Drude plasma energy, product of resistivity and mean free path and mean nearest-neighbour distance calculated for crystals of two elements

This table records the calculated Drude plasma energy, product of resistivity and mean free path and mean nearest-neighbour distance for 13 crystals of two elements. All calculations were done with PBEsol in VASP 6.6.1.

| crystal | Drude plasma energy (eV) | resistivity × mean free path (×10⁻¹⁶ Ω m²) | mean nearest-neighbour distance (Å) |
|---|---|---|---|
| Ti2N (I4_1/amd) | 3.0 | 18.1 | 2.03 |
| Sc2C (P-3m1) | 2.8 | 15.1 | 2.26 |
| TiPd2 (Immm) | 4.3 | 12.6 | 2.67 |
| LiTi (P4/nmm) | 3.9 | 11.8 | 2.76 |
| VSi2 (I4/mmm) | 4.8 | 11.5 | 2.54 |
| ZnAu3 (Cmmm) | 7.5 | 10.0 | 2.81 |
| MnPd (CsCl type) | 6.6 | 8.0 | 2.66 |
| CuSn3 (P4/mmm) | 9.2 | 7.7 | 2.94 |
| TiSi2 (fluorite) | 5.2 | 7.7 | 2.54 |
| Nb3Pd (Cmmm) | 6.1 | 7.6 | 2.75 |
| Nb3W (P4/mmm) | 8.3 | 5.1 | 2.79 |
| AgIr3 (Cu3Au type) | 6.4 | 5.0 | 2.74 |
| TaNb (P4/nmm) | 8.4 | 4.5 | 2.83 |

Crystals with a higher Drude plasma energy mostly had a larger mean nearest-neighbour distance as well. The tendency did not hold for MnPd and LiTi. Although the Drude plasma energy of MnPd was higher (6.6 eV, compared with 3.9 eV), its mean nearest-neighbour distance came out smaller (2.66 Å, compared with 2.76 Å). CuSn3 gave the largest mean nearest-neighbour distance of all the crystals listed (2.94 Å), and Ti2N gave the smallest mean nearest-neighbour distance (2.03 Å).